### Table of density and formation energy for crystals that contain phosphorus

The table lists the density and formation energy of 14 crystals that contain phosphorus, calculated with PBE in VASP.

| crystal | structure | density (g/cm³) | formation energy (eV/atom) |
|---|---|---|---|
| In2BSb2P | C2/m | 5.8 | 0.23 |
| ZnPbSbP | Pmm2 | 6.0 | 0.06 |
| GaInP2 | R-3m | 5.3 | 0.01 |
| AlGaIn6P8 | Amm2 | 5.2 | -0.01 |
| Sn4AsP3 | Pm-3m | 5.9 | -0.01 |
| Zn2PCl | P-4m2 | 3.2 | -0.18 |
| Mg3BiAs2P | P-6m2 | 3.6 | -0.19 |
| AlGa2BiP4 | Pm | 4.5 | -0.19 |
| AlGa3Au2P6 | Cm | 5.4 | -0.20 |
| Al4Sb3P | Amm2 | 3.8 | -0.22 |
| In3As2P | Imm2 | 5.1 | -0.24 |
| AlGa4SbP4 | Cm | 4.1 | -0.37 |
| Cd2PCl | P3m1 | 4.1 | -0.39 |
| Al6GaP7 | R3m | 2.5 | -0.60 |

Where the formation energy is higher, the density is usually higher too. One departure from the trend concerns Zn2PCl and In3As2P. The formation energy is -0.18 eV/atom for Zn2PCl and -0.24 eV/atom for In3As2P, while the density is 3.2 g/cm³ and 5.1 g/cm³ respectively, so the density of Zn2PCl is lower.

The tendency is also broken by Mg3BiAs2P and AlGa4SbP4, since the higher formation energy belongs to Mg3BiAs2P (-0.19 eV/atom, against -0.37 eV/atom for AlGa4SbP4) while Mg3BiAs2P has the lower density (3.6 g/cm³, against 4.1 g/cm³). The formation energy ranges from -0.60 eV/atom for Al6GaP7 to 0.23 eV/atom for In2BSb2P. Averaged over the 4 crystals that contain indium, the formation energy is 0.00 eV/atom, compared with -0.23 eV/atom for the remaining entries. These calculations do not show whether every crystal listed can actually be made. Some are known only on paper.